Using SevenNet at the SevenNet-l3i5 level, we calculated the mean nearest-neighbour distance and density of 11 crystals of space group P-1. The values are listed below.

| crystal | mean nearest-neighbour distance (Å) | density (g/cm³) |
|---|---|---|
| KInBP2HO9 | 1.574 | 3.26 |
| RbInBP2HO9 | 1.578 | 3.56 |
| V2HgP4O14 | 1.604 | 3.92 |
| V2CdP4O14 | 1.612 | 3.53 |
| AgSiF6 | 1.769 | 3.93 |
| MnAlO3 | 1.888 | 4.41 |
| Bi3AsO7 | 2.018 | 8.42 |
| Zr2HfSnO8 | 2.099 | 6.47 |
| Zr4TaNbW2C8 | 2.251 | 9.58 |
| LiAuS2 | 2.400 | 5.15 |
| Cd2CoNiSb8 | 2.604 | 7.38 |

The mean nearest-neighbour distance ranges from 1.574 Å for KInBP2HO9 to 2.604 Å for Cd2CoNiSb8. As the mean nearest-neighbour distance becomes larger, the density mostly becomes higher too, with some exceptions.

LiAuS2 and Bi3AsO7 go against this tendency. The mean nearest-neighbour distance is larger for LiAuS2 (2.400 Å) than for Bi3AsO7 (2.018 Å), whereas the density of LiAuS2, 5.15 g/cm³, is lower than that of Bi3AsO7, 8.42 g/cm³. A further exception is Cd2CoNiSb8 compared with Zr4TaNbW2C8: Cd2CoNiSb8 has the larger mean nearest-neighbour distance (2.604 Å against 2.251 Å), yet its density is lower (7.38 g/cm³ against 9.58 g/cm³).